The table lists the gap between filled and empty levels, maximum shift of a host atom and outward shift of the neighbours of 10 oxygen vacancies in crystals that contain oxygen, calculated with r2SCAN in VASP.

| crystal | crystal structure | defect | gap between filled and empty levels (eV) | max. shift of a host atom (Å) | mean outward shift of neighbours (Å) |
|---|---|---|---|---|---|
| ZrHf2TiO8 | Cmmm | O vacancy (next to 2 Hf and 1 Zr), cell of 23 atoms | 0.375 | 0.04 | -0.01 |
| ZrTi2GeO8 | Pm | O vacancy (site 7 of 8), cell of 23 atoms | 0.993 | 0.32 | -0.11 |
| TiO2 | P6_3/mmc | O vacancy (site 2 of 2), cell of 35 atoms | 1.054 | 0.24 | -0.19 |
| LaYO3 | P3m1 | O vacancy (3-fold site), cell of 29 atoms | 1.268 | 0.48 | 0.07 |
| HfO2 | Pca2_1 | O vacancy (4-fold site), cell of 23 atoms | 1.696 | 0.07 | -0.01 |
| MgZnO2 | P4/mmm | O vacancy (next to 4 Mg and 2 Zn), cell of 31 atoms | 2.071 | 0.24 | -0.03 |
| ZnN2O6 | Pa-3 | O vacancy, cell of 35 atoms | 3.233 | 0.24 | -0.13 |
| Si3GeO8 | Cmmm | O vacancy (site 3 of 3), cell of 23 atoms | 3.386 | 0.08 | -0.03 |
| CaSiO3 | P-1 | O vacancy (site 1 of 9), cell of 29 atoms | 4.831 | 0.30 | -0.26 |
| BeO | P4_2/mnm | O vacancy, cell of 31 atoms | 5.100 | 0.06 | -0.04 |

There is no clear link between maximum shift of a host atom and outward shift of the neighbours here. The O vacancy in LaYO3 has the largest maximum shift of a host atom in the table, 0.48 Å, and the O vacancy in ZrHf2TiO8 the smallest maximum shift of a host atom, 0.04 Å.